**Onset of strong absorption and band gap for a set of crystals that contain silicon**

We calculated the onset of strong absorption and band gap of 9 crystals that contain silicon with HSE06. The runs were done in VASP 6.6.1. The table shows the results.

| crystal | structure | onset of absorption above 10 per μm (eV) | band gap (eV) |
|---|---|---|---|
| CuSiBiS | R3m | 2.14 | 0.9 |
| CdCu2SiTe4 | Aem2 | 2.10 | 1.2 |
| CdCu2SiTe4 | Ama2 | 2.03 | 1.2 |
| CdCu2SiTe4 | I-42m | 2.26 | 1.3 |
| FeSi | P2_13 | 2.25 | 1.5 |
| MgSiAs2 | I-42d | 3.02 | 1.8 |
| MgCuAgSiSe4 | I-4 | 3.24 | 1.9 |
| Zn2SiO4 | I-42d | 6.16 | 4.7 |
| SiO2 | P3_221 | 9.63 | 7.7 |

Crystals with a higher onset of strong absorption mostly have a larger band gap. CuSiBiS is an exception. Its onset of strong absorption is higher than that of CdCu2SiTe4 (Ama2) (2.14 eV against 2.03 eV). But its band gap is smaller: 0.9 eV against 1.2 eV. The mean band gap is 1.3 eV for the crystals that contain copper. There are 5 of them. The mean for all other crystals is 3.9 eV.